Calculations with rVV10 in VASP give the formation energy and density of states near the Fermi level of the 8 crystals of space group P-3m1 collected in the table. Note the difference in kind: the mean atomic mass comes from the formula, not from the calculations.

```json
[
  {"crystal": "Ti2Pb2Te5", "formation energy (eV/atom)": -0.4352, "mean atomic mass (u)": 127.57, "DOS within 0.2 eV of the Fermi level (states/eV per atom)": 0.66},
  {"crystal": "NbSnSe2S2", "formation energy (eV/atom)": -0.6151, "mean atomic mass (u)": 72.28, "DOS within 0.2 eV of the Fermi level (states/eV per atom)": 0.41},
  {"crystal": "InAuB2C2", "formation energy (eV/atom)": 0.4066, "mean atomic mass (u)": 59.57, "DOS within 0.2 eV of the Fermi level (states/eV per atom)": 0.36},
  {"crystal": "Ni2PtSi6", "formation energy (eV/atom)": -0.2328, "mean atomic mass (u)": 53.44, "DOS within 0.2 eV of the Fermi level (states/eV per atom)": 0.31},
  {"crystal": "AlBAs2", "formation energy (eV/atom)": 0.1839, "mean atomic mass (u)": 46.91, "DOS within 0.2 eV of the Fermi level (states/eV per atom)": 0.38},
  {"crystal": "Ga2CoS4", "formation energy (eV/atom)": -0.6556, "mean atomic mass (u)": 46.66, "DOS within 0.2 eV of the Fermi level (states/eV per atom)": 0.24},
  {"crystal": "ZrVS4", "formation energy (eV/atom)": -1.2596, "mean atomic mass (u)": 45.07, "DOS within 0.2 eV of the Fermi level (states/eV per atom)": 0.35},
  {"crystal": "TiVS4", "formation energy (eV/atom)": -1.1902, "mean atomic mass (u)": 37.84, "DOS within 0.2 eV of the Fermi level (states/eV per atom)": 0.33}
]
```

As a rule, though not always, the crystals whose density of states near the Fermi level is higher are also those whose mean atomic mass is higher. Compare ZrVS4 with Ni2PtSi6. The density of states near the Fermi level of ZrVS4 is 0.35 states/eV per atom, that of Ni2PtSi6 0.31 states/eV per atom, and yet the mean atomic mass of ZrVS4 (45.07 u) is lower than that of Ni2PtSi6 (53.44 u). Another counter-example is provided by TiVS4 and Ga2CoS4. Of the two, TiVS4 has the higher density of states near the Fermi level (0.33 states/eV per atom against 0.24 states/eV per atom), but its mean atomic mass (37.84 u) is lower than that of Ga2CoS4 (46.66 u). Of all the crystals listed, Ti2Pb2Te5 has the highest density of states near the Fermi level (0.66 states/eV per atom) and Ga2CoS4 the lowest (0.24 states/eV per atom).